## Lattice parameter a, minimum optical phonon frequency, elastic constant C33 and bulk modulus for a set of crystals of space group P-3m1 that contain tin

For this exercise we computed the lattice parameter a, minimum optical phonon frequency, elastic constant C33 and bulk modulus of 9 crystals of space group P-3m1 that contain tin with r2SCAN, using the unnamed code, and collected the results in the following table.

| crystal | a (Å) | min. optical phonon at Γ (cm⁻¹) | C33 (GPa) | bulk modulus (GPa) |
|---|---|---|---|---|
| CuAuSn2 | 4.2529 | 80.71 | 168.6 | 89.6 |
| CuAgSn2 | 4.2320 | 90.30 | 120.9 | 75.2 |
| NiAgSn2 | 4.1032 | 96.30 | 135.5 | 88.8 |
| AgPdSn2 | 4.1985 | 84.76 | 135.5 | 84.7 |
| AgAuSn2 | 4.3546 | 62.71 | 123.7 | 71.7 |
| PdPtSn2 | 4.1172 | 89.98 | 227.0 | 128.5 |
| ZnNiSn2 | 4.1856 | 116.85 | 155.9 | 85.0 |
| CuPdSn2 | 4.0960 | 116.37 | 164.4 | 102.5 |
| NiPdSn2 | 4.0122 | 131.69 | 190.3 | 121.4 |

- Of all the crystals here, PdPtSn2 has the highest bulk modulus (128.5 GPa), while AgAuSn2 has the lowest (71.7 GPa).
- On the whole, the bulk modulus rises along with the elastic constant C33: where the elastic constant C33 is higher, the bulk modulus is usually higher too.
- Not every pair follows the trend. Compare CuAuSn2 and CuPdSn2: the elastic constant C33 is 168.6 GPa for CuAuSn2 and 164.4 GPa for CuPdSn2, while the bulk modulus is 89.6 GPa and 102.5 GPa, so here the bulk modulus is lower for the crystal whose elastic constant C33 is higher.
- For the 4 crystals in the table that contain palladium, the bulk modulus averages 109.3 GPa. The other crystals have a mean bulk modulus of 82.1 GPa.